Maximum atomic spin moment and maximum gap near the Fermi level across point defects in crystals that contain silicon

For 10 point defects in crystals that contain silicon, maximum atomic spin moment and maximum gap near the Fermi level were calculated with PBE+D3, using CP2K. The results are tabulated below. Before this step, each structure was relaxed with PBEsol.

```
crystal    crystal structure                                      defect  max. spin moment of an atom (μB)  max. gap near the Fermi level (eV)
Si2SnO6                   C2                  Ga-doped, cell of 36 atoms                               0.2                                 3.4
SiO2                P4_12_12                   B-doped, cell of 24 atoms                               0.3                                 6.6
Mg2SiSnN4                I-4                  Ga-doped, cell of 32 atoms                               0.2                                 2.2
Si3N4                 P6_3/m   N vacancy (site 1 of 2), cell of 27 atoms                               0.3                                 2.3
Si3SnO8                   C2  Si vacancy (site 2 of 2), cell of 23 atoms                               0.9                                 2.3
SiC              zinc blende            C interstitial, cell of 55 atoms                               0.0                                 1.3
Si7Ge5N16                 P1                  Sb-doped, cell of 28 atoms                               0.5                                 1.9
ZnSi2SnO7                 C2                  Sb-doped, cell of 33 atoms                               0.5                                 1.9
MgZnSi2O6                 R3                  Sb-doped, cell of 40 atoms                               0.4                                 2.7
MgSiN2                Pna2_1                  Sb-doped, cell of 32 atoms                               0.4                                 2.2
```

In this set, maximum gap near the Fermi level does not follow maximum atomic spin moment in any clear way. Maximum gap near the Fermi level is largest for B-doped SiO2, at 6.6 eV, and smallest for the C interstitial in SiC, at 1.3 eV. Mean maximum gap near the Fermi level: 3.4 eV for the 5 crystals that contain oxygen, 2.0 eV for the rest.